Crystals that contain sulfur: density, minimum direct gap and mean nearest-neighbour distance

Unnamed-code calculations at the r2SCAN+rVV10 level were carried out for 8 crystals that contain sulfur, and the resulting density, minimum direct gap and mean nearest-neighbour distance are tabulated below.

| crystal | density (g/cm³) | minimum direct gap (eV) | mean nearest-neighbour distance (Å) |
|---|---|---|---|
| Sb4Te4SeS (Pm) | 5.942 | 0.388 | 2.8087 |
| PbAs2Te2S2 (R-3m) | 6.216 | 0.649 | 2.8001 |
| ScGeSb3S7 (P3m1) | 4.273 | 0.793 | 2.6387 |
| PdSeS (P2_1/c) | 5.858 | 0.934 | 2.2780 |
| InS (R3m) | 4.634 | 1.208 | 2.5215 |
| SnSeS (C2/m) | 5.141 | 1.392 | 2.6162 |
| WMoSeS3 (Pm) | 6.723 | 1.628 | 2.4239 |
| CaTi2PbSO5 (Amm2) | 5.186 | 2.139 | 2.0111 |

- Where the minimum direct gap is larger, the mean nearest-neighbour distance is, as a rule, smaller.
- Against this trend, the mean nearest-neighbour distance of SnSeS (2.6162 Å) is larger than that of PdSeS (2.2780 Å), even though the minimum direct gap of SnSeS (1.392 eV) is larger than that of PdSeS (0.934 eV).
- The largest minimum direct gap in the table is found for CaTi2PbSO5 (2.139 eV), the smallest for Sb4Te4SeS (0.388 eV).